**Calculated volume per atom and density of crystals that contain cadmium**

Using VASP at the PBEsol+SOC level, we obtained the volume per atom and density of 6 crystals that contain cadmium, as listed below. Mean atomic masses were taken from the formulas and are not results of the calculations.

```
crystal    structure  mean atomic mass (u)  volume per atom (Å³)  density (g/cm³)
CdS      zinc blende                    72                 24.81            4.835
CdS         wurtzite                    72                 24.86            4.825
CdS        rock salt                    72                 19.77            6.067
CdAs2         I4_122                    87                 24.71            5.875
CdSe     zinc blende                    96                 28.27            5.621
CdTe     zinc blende                   120                 34.26            5.817
```

At 34.26 Å³, the volume per atom of CdTe is the largest in the table. That of CdS (rock salt), 19.77 Å³, is the smallest. A larger volume per atom is, for most entries, accompanied by a higher mean atomic mass. For CdS (wurtzite) and CdAs2, the trend does not hold: the volume per atom is 24.86 Å³ for CdS (wurtzite) and 24.71 Å³ for CdAs2, whereas the mean atomic mass is 72 u and 87 u, respectively, so the mean atomic mass of CdS (wurtzite) is lower. For the 3 entries that contain sulfur, the mean volume per atom is 23.15 Å³, against 29.08 Å³ for the others. The volume per atom grows steadily down the group: CdS (zinc blende) 24.81 Å³, CdSe 28.27 Å³, CdTe 34.26 Å³.